Using the unnamed code with r2SCAN+D3(BJ), volume per atom, minimum direct gap and density were computed for 13 crystals that contain niobium, and these values make up the table below. Keep in mind that the mean atomic mass follows from the formula alone.

```
crystal        structure  volume per atom (Å³)  minimum direct gap (eV)  mean atomic mass (u)  density (g/cm³)
NbBO4           I4_1/amd                   8.8                    3.172                    28              5.3
LiNbO3              R-3c                  10.5                    3.111                    30              4.7
Li4TaNb2BiO12         R3                  10.6                    2.634                    40              6.2
Li2Nb4O11           C2/m                  13.1                    3.158                    33              4.2
Nb2O5               Pmmn                  13.9                    3.420                    38              4.5
NbIr2BiS8         Pmn2_1                  20.6                    0.401                    79              6.3
NaNbCl6           P2_1/c                  25.3                    2.557                    41              2.7
NbAsS4               I-4                  25.8                    0.534                    49              3.2
NbCl5               I4/m                  26.2                    2.013                    45              2.9
NbInS4               I-4                  26.5                    1.559                    56              3.5
Nb2S5               Pmmn                  27.7                    1.091                    49              3.0
NbSbS4               I-4                  28.1                    0.717                    57              3.4
NbBr5               I4/m                  30.9                    1.361                    82              4.4
```

Volume per atom and mean atomic mass tend to move together here, a larger volume per atom mostly coming with a higher mean atomic mass. Compare Nb2S5 with NbIr2BiS8. With 27.7 Å³ against 20.6 Å³, Nb2S5 has the larger volume per atom, and still its mean atomic mass is lower: 49 u against 79 u. If only the 5 crystals that contain oxygen are taken, the mean volume per atom is 11.4 Å³. Without them it is 26.4 Å³.